## Computed change in volume per atom, substitution energy and distance to the site's neighbours of point defects in crystals that contain gallium

Each row is one of 8 point defects in crystals that contain gallium. The columns hold the change in volume per atom, substitution energy and distance to the site's neighbours. We calculated them in the unnamed code with r2SCAN.

| crystal | crystal structure | defect | change in volume (%) | substitution energy (eV) | mean distance to neighbours (Å) |
|---|---|---|---|---|---|
| GaAgO2 | R-3m | Pb-doped, cell of 52 atoms | 3.065 | 4.3 | 2.2041 |
| AlGaBAs3 | P3m1 | Zn-doped, cell of 54 atoms | -0.326 | 0.7 | 2.3845 |
| AlGa2AsP2 | P3m1 | Si-doped, cell of 24 atoms | -0.148 | 1.8 | 2.4049 |
| Ga2S3 | P6_1 | Se-doped, cell of 30 atoms | 0.744 | 0.3 | 2.4273 |
| GaInTe2 | I4/mcm | Si-doped, cell of 32 atoms | 0.537 | 1.3 | 2.5569 |
| Ga7Sb6As | R3m | Sn-doped, cell of 42 atoms | -0.022 | 0.9 | 2.6125 |
| GaCuTe2 | I-42d | Mg-doped, +2% biaxial strain in the (001) plane, cell of 32 atoms | 2.047 | -0.4 | 2.7712 |
| Zr5Ga3O | P6_3/mcm | Sn-doped, cell of 36 atoms | 0.646 | 1.9 | 2.7734 |

Sn-doped Zr5Ga3O has the largest distance to the site's neighbours in the table, at 2.7734 Å. Pb-doped GaAgO2 has the smallest distance to the site's neighbours, at 2.2041 Å. The substitution energy and the distance to the site's neighbours do not follow each other in any clear way in this set. A note on the defects: they carry no charge, and their energies assume atoms are exchanged with the pure elements.